# Computed minimum optical phonon frequency, shear modulus and lattice parameter c of selected crystals of space group Cmm2 that contain tin

For 7 crystals of space group Cmm2 that contain tin, minimum optical phonon frequency, shear modulus and lattice parameter c were computed at the SevenNet-0 level using SevenNet and are summarized in the table.

```
crystal    min. optical phonon at Γ (cm⁻¹)  shear modulus (GPa)  c (Å)
SiGeSn2O8                            137.8               105.24   6.09
TiSiSn2O8                            127.8               102.00   6.11
ZrGeSn2O8                            109.6                89.13   6.36
HfSiSn2O8                             99.5               102.17   6.24
Si5GeSn2                              81.1                26.63   5.90
Si5Sn2C                               74.3                30.55   5.63
CuSn2O3                               49.5                10.91   4.86
```

The data show a general trend of lattice parameter c rising with minimum optical phonon frequency. For SiGeSn2O8 and ZrGeSn2O8 the trend does not hold: SiGeSn2O8 has the higher minimum optical phonon frequency (137.8 cm⁻¹, 109.6 cm⁻¹ for ZrGeSn2O8), and its lattice parameter c of 6.09 Å is smaller than the 6.36 Å of ZrGeSn2O8. The lattice parameter c of ZrGeSn2O8, 6.36 Å, is the maximum of the set. The minimum, 4.86 Å, belongs to CuSn2O3.